### Volume per atom and net spin moment per atom outside the frozen 4f shells for crystals that contain holmium

Below are volume per atom and net spin moment per atom outside the frozen 4f shells for 19 crystals that contain holmium. The values were computed with PBE+U, using VASP.

| crystal | structure | volume per atom (Å³) | net moment per atom, without frozen 4f (μB) |
|---|---|---|---|
| HoV2InO8 | P4/nnc | 11.62 | 0.0 |
| GdHo2Al2 | Pnnm | 25.88 | 0.0 |
| Rb3HoV2O8 | P-3m1 | 18.26 | 0.0 |
| HoCrO3 | Pnma | 11.27 | 0.0 |
| Gd2HoGa4Cu4 | C2/m | 18.60 | 1.3 |
| Li3GdHo2Pb3 | Imm2 | 24.22 | 0.8 |
| Gd2Ho4AlNi2 | Immm | 24.77 | 0.0 |
| Eu2HoAlCo8 | P6_3/mmc | 15.44 | 0.4 |
| EuHoFeGe2 | C2/m | 21.87 | 0.0 |
| Sr2HoMn3O7 | Pmmm | 13.79 | 1.0 |
| EuHoReB2 | Pnma | 19.48 | 0.0 |
| HoMn4Cr3O12 | Im-3 | 10.48 | 1.2 |
| GdHo2Fe2Ge7 | Amm2 | 18.59 | 0.6 |
| GdHoPd8C2 | P6/mmm | 16.11 | 0.0 |
| NdHoNi2O6 | P4/mmm | 10.85 | 0.2 |
| Ho2Mn3Sb3O14 | C2/m | 12.43 | 0.6 |
| GdHo2NiOs | C2/m | 23.44 | 1.5 |
| HoNiO3 | Pnma | 10.86 | 0.2 |
| GdHoAl6 | P6_3/mmc | 19.51 | 0.0 |

Of the crystals listed, GdHo2Al2 has the largest volume per atom and HoMn4Cr3O12 the smallest. In this table, volume per atom does not follow net spin moment per atom outside the frozen 4f shells in any clear way. Of the crystals listed, 8 contain oxygen. Their mean volume per atom is 12.45 Å³, against 20.72 Å³ for the others.